Computed maximum atomic spin moment, degree of spin polarisation near the Fermi level and density of states near the Fermi level for crystals of space group P4mm that contain copper

Calculation setup: r2SCAN, code VASP. The table gives maximum atomic spin moment, degree of spin polarisation near the Fermi level and density of states near the Fermi level for 11 crystals of space group P4mm that contain copper. The structures had been relaxed with PBEsol beforehand. Calculations of this kind don't show whether all of these crystals can be made. Some of them exist only on paper.

```
crystal      max. spin moment of an atom (μB)  degree of spin polarisation (%)  DOS within 0.2 eV of the Fermi level (states/eV per atom)
Cr2Cu2AsP                                3.12                                3                                                       0.29
HfTiCu3                                  0.34                                8                                                       0.35
Al2CoCu                                  1.03                               16                                                       0.39
Mn2Cu2BiAs                               4.09                               27                                                       0.40
AlCoCu2                                  0.97                               25                                                       0.49
CoCu2Sn                                  1.15                               31                                                       0.52
Co3Cu3Pt2                                2.05                               61                                                       0.63
Ti3Ta2Co4Cu                              1.58                               36                                                       0.64
Fe2Cu2AsP                                2.43                               12                                                       0.69
CoNiCu3Pt                                1.94                               44                                                       0.70
CrFeNiCu                                 2.89                               10                                                       0.81
```

In this set, density of states near the Fermi level does not follow maximum atomic spin moment in any clear way.